What follows is a table of 10 crystals that contain bismuth with their minimum optical phonon frequency, formation energy and maximum zone-centre phonon frequency without LO shift, each value calculated with AM05 in SIESTA 5.4.2.

| crystal | structure | min. optical phonon at Γ (cm⁻¹) | formation energy (eV/atom) | max. phonon at Γ, no LO shift (cm⁻¹) |
|---|---|---|---|---|
| TlBiTeSe | C2/m | 37 | -0.3843 | 135 |
| MgSn2Bi2 | R-3m | 52 | -0.0123 | 163 |
| NaBiSeS | R3m | 89 | -0.7775 | 223 |
| CoBi | NiAs type | 111 | 0.3353 | 239 |
| Li2HgBi | F-43m | 69 | -0.2732 | 267 |
| SrCuBiS3 | Cmcm | 44 | -0.9456 | 275 |
| Li3LaBiP | P3m1 | 79 | -0.8319 | 428 |
| MgBi2O6 | C2/m | -73 | -0.9590 | 593 |
| KCaZrBiO6 | F-43m | -201 | -2.1993 | 800 |
| KTiBiO4 | P4/nmm | -142 | -2.1778 | 861 |

The formation energy ranges from -2.1993 eV/atom for KCaZrBiO6 up to 0.3353 eV/atom for CoBi. The formation energy tends to move opposite to the maximum zone-centre phonon frequency without LO shift, in the sense that crystals whose maximum zone-centre phonon frequency without LO shift is higher mostly have a lower formation energy.

Not every pair fits, though. CoBi has a maximum zone-centre phonon frequency without LO shift of 239 cm⁻¹ and TlBiTeSe one of 135 cm⁻¹, so CoBi is the one with the higher maximum zone-centre phonon frequency without LO shift, and still its formation energy of 0.3353 eV/atom is higher than the -0.3843 eV/atom of TlBiTeSe. The mean formation energy is -1.7787 eV/atom for the 3 crystals that contain oxygen and -0.4128 eV/atom for all the others.

When you go through the phonon frequencies in the table, keep in mind that a negative number marks an imaginary mode, which means this form of the structure is not stable.